Using VASP 6.6.1 at the revTPSS level, the minimum direct gap, effective hole mass and effective electron mass were computed for 14 crystals that contain arsenic, and the table below reports them. The structures used here were relaxed beforehand with PBEsol, a separate method from the one used for the properties.

```json
[
  {"crystal": "In4AsP3", "structure": "I-42m", "minimum direct gap (eV)": 0.5, "hole mass (mₑ)": 0.102, "electron mass (mₑ)": 0.04},
  {"crystal": "AlIn2As3", "structure": "Imm2", "minimum direct gap (eV)": 0.6, "hole mass (mₑ)": 0.102, "electron mass (mₑ)": 0.04},
  {"crystal": "Al5Sb2As2P", "structure": "R3m", "minimum direct gap (eV)": 0.8, "hole mass (mₑ)": 0.252, "electron mass (mₑ)": 0.33},
  {"crystal": "AlIn2AsP2", "structure": "P3m1", "minimum direct gap (eV)": 0.8, "hole mass (mₑ)": 0.168, "electron mass (mₑ)": 0.08},
  {"crystal": "Ga2InAsP2", "structure": "Imm2", "minimum direct gap (eV)": 0.9, "hole mass (mₑ)": 0.157, "electron mass (mₑ)": 0.07},
  {"crystal": "Al5SbAs4", "structure": "R3m", "minimum direct gap (eV)": 1.0, "hole mass (mₑ)": 0.286, "electron mass (mₑ)": 0.31},
  {"crystal": "Sc2AsN", "structure": "Cm", "minimum direct gap (eV)": 1.2, "hole mass (mₑ)": 0.495, "electron mass (mₑ)": 1.35},
  {"crystal": "Ga2AsP", "structure": "P-4m2", "minimum direct gap (eV)": 1.3, "hole mass (mₑ)": 0.163, "electron mass (mₑ)": 0.08},
  {"crystal": "Si2As2O", "structure": "Cmc2_1", "minimum direct gap (eV)": 1.3, "hole mass (mₑ)": 0.607, "electron mass (mₑ)": 0.37},
  {"crystal": "Al2InAsP2", "structure": "P3m1", "minimum direct gap (eV)": 1.3, "hole mass (mₑ)": 0.242, "electron mass (mₑ)": 0.33},
  {"crystal": "Al3Ga2AsP4", "structure": "R3m", "minimum direct gap (eV)": 1.8, "hole mass (mₑ)": 0.325, "electron mass (mₑ)": 0.33},
  {"crystal": "Al3In2AsP4", "structure": "R3m", "minimum direct gap (eV)": 1.8, "hole mass (mₑ)": 0.273, "electron mass (mₑ)": 0.34},
  {"crystal": "Al2AsP", "structure": "R3m", "minimum direct gap (eV)": 2.2, "hole mass (mₑ)": 0.299, "electron mass (mₑ)": 0.31},
  {"crystal": "SiAs2O7", "structure": "P6_3/m", "minimum direct gap (eV)": 3.4, "hole mass (mₑ)": 2.901, "electron mass (mₑ)": 0.54}
]
```

As a broad tendency, the crystals with a larger effective hole mass are also the ones with a larger minimum direct gap, though not in every case. The tendency does not hold for Sc2AsN and Al3In2AsP4. Here the crystal with the larger effective hole mass is Sc2AsN (0.495 mₑ against 0.273 mₑ), but the minimum direct gap of Sc2AsN (1.2 eV) is smaller than that of Al3In2AsP4 (1.8 eV). Likewise, Al5Sb2As2P has a larger effective hole mass than Ga2AsP (0.252 mₑ against 0.163 mₑ), and still the minimum direct gap of Al5Sb2As2P is smaller, with 0.8 eV compared with 1.3 eV. Of the crystals in the table, SiAs2O7 has the largest minimum direct gap, at 3.4 eV, and In4AsP3 the smallest minimum direct gap, at 0.5 eV.